For each of 6 crystals of space group P4mm that contain platinum, the table gives the lattice parameter a, density of states near the Fermi level and density as calculated with rev-vdW-DF2 in VASP 6.6.1.

```
crystal	a (Å)	DOS within 0.2 eV of the Fermi level (states/eV per atom)	density (g/cm³)
Fe3Ni3Pt2	3.648	0.909	12.33
Co3Ni3Pt2	3.628	1.202	12.89
CoPtSiGe	3.322	0.656	10.69
Al3NiCuPt	3.001	0.303	8.32
Ni3Pt2Ru3	3.762	1.336	13.90
Ni2Pt2SiGe	3.607	0.142	12.62
```

At the top of the lattice parameter a range is Ni3Pt2Ru3 with 3.762 Å, and at the bottom is Al3NiCuPt with 3.001 Å. Where the density is higher, the lattice parameter a is mostly larger too. An exception to this is Co3Ni3Pt2. Its density (12.89 g/cm³) is higher than that of Fe3Ni3Pt2 (12.33 g/cm³), yet its lattice parameter a (3.628 Å) is smaller than the 3.648 Å of Fe3Ni3Pt2.

I note that some of these crystals exist only on paper, and the calculations do not tell whether they can be made.